This table holds the density and volume per atom of 7 crystals of two elements. The numbers come from LDA calculations run in ABINIT. The mean atomic mass is taken from the formula. It is not a result of the calculations.

```
crystal    structure  density (g/cm³)  mean atomic mass (u)  volume per atom (Å³)
BN             P-6m2              2.4                    12                   8.7
SnO2        P4_2/nmc              7.5                    50                  11.1
TaAl3         P4/mmm              6.8                    65                  16.0
WS2        CdI2 type              8.1                    83                  16.9
NbAs       rock salt              8.0                    84                  17.4
K2Se        P6_3/mmc              3.0                    52                  28.5
AgTe     zinc blende              6.8                   118                  28.9
```

Compare the mean atomic mass and volume per atom columns. Mostly, where the mean atomic mass is higher, the volume per atom is larger too. Not all crystals follow it. WS2 has a higher mean atomic mass than K2Se, 83 u versus 52 u. Its volume per atom, however, is smaller: 16.9 Å³ versus 28.5 Å³. The volume per atom spans from 8.7 Å³ for BN to 28.9 Å³ for AgTe. Volumes from LDA are usually a little too small. So the densities are a little too high.